Computed mean nearest-neighbour distance and density of states near the Fermi level of films that contain silicon

The following table reports calculated values of the mean nearest-neighbour distance and density of states near the Fermi level for 8 films that contain silicon, obtained at the PBEsol level in GPAW 26.7.0.

```
crystal         crystal structure                     film  mean nearest-neighbour distance (Å)  DOS within 0.2 eV of the Fermi level (states/eV per atom)
HfMo2Si6(001)                C222                   19.5 Å                               2.5356                                                       0.38
SiP2(001)                    Pa-3                    5.7 Å                               2.2341                                                       0.11
ZrTiSi4(110)                 F222                    4.2 Å                               2.4631                                                       0.44
Ni2SiGe(010)               Pmc2_1                   16.9 Å                               2.2858                                                       0.42
TaW2Si2Ge(001)                  –  12 Å, Ta at the surface                               2.6223                                                       0.46
Sr5Si8Ge2(001)                  –   8 Å, Ge at the surface                               2.6517                                                       0.64
Si2GeSnC2(100)               Imm2                    7.8 Å                               2.0117                                                       0.16
Sc2Pt3Si2(010)                  –   9 Å, Sc at the surface                               2.5286                                                       0.49
```

The mean nearest-neighbour distance spans the range from 2.0117 Å for Si2GeSnC2(100) to 2.6517 Å for Sr5Si8Ge2(001). Taken together, the entries show the mean nearest-neighbour distance growing with the density of states near the Fermi level in most cases, so that a higher density of states near the Fermi level mostly goes with a larger mean nearest-neighbour distance. A counterexample is provided by ZrTiSi4(110), whose density of states near the Fermi level is higher than that of HfMo2Si6(001) (0.44 states/eV per atom against 0.38 states/eV per atom) while its mean nearest-neighbour distance is smaller (2.4631 Å against 2.5356 Å).